The band gaps shown here for 21 crystals of space group P4/nmm that contain oxygen were not measured but calculated, with PBE as implemented in CP2K. Values of the mean atomic mass were taken from the chemical formula and did not come from the calculations.

```
crystal,mean atomic mass (u),band gap (eV)
LaFeAsO,71.42,0.00
MoO3,35.99,0.00
Bi4TeSO4,105.96,0.00
TaVO5,44.56,1.78
AuPbOF,109.79,0.00
LiPd2BiO4,61.59,0.27
MgZnO2,30.42,1.75
LuFeBiO,113.95,0.00
AgPbOF,87.52,0.96
LiPd2AsO4,44.84,0.59
BaO,76.66,2.78
NaLaSO,52.49,3.03
CuPbOF,76.44,0.23
Zn3SiO5,33.80,1.73
ZrSeO,62.06,0.60
HfSiO,74.19,0.00
MgZn2SiO5,29.24,1.88
Mg3SiO5,20.11,3.82
YFeBiO,92.43,0.00
CuBiTeO,104.03,0.00
As2Te2O,84.21,0.00
```

No uniform direction of change in the band gap was found down the group, as the series CuPbOF 0.23 eV, AgPbOF 0.96 eV, AuPbOF 0.00 eV showed. On the whole, the band gap decreased as the mean atomic mass increased, so that crystals with a higher mean atomic mass mostly had a smaller band gap. A comparison of AgPbOF and MoO3 gave a contrary result: AgPbOF had a higher mean atomic mass (87.52 u, against 35.99 u for MoO3), but its band gap was larger (0.96 eV, against 0.00 eV). The tendency was also broken by BaO, whose mean atomic mass of 76.66 u was higher than the 44.84 u of LiPd2AsO4, even though its band gap was larger, at 2.78 eV compared with 0.59 eV for LiPd2AsO4. For BaO and CuPbOF, the mean atomic mass nearly coincided (76.66 u against 76.44 u), but the band gap did not (2.78 eV against 0.23 eV).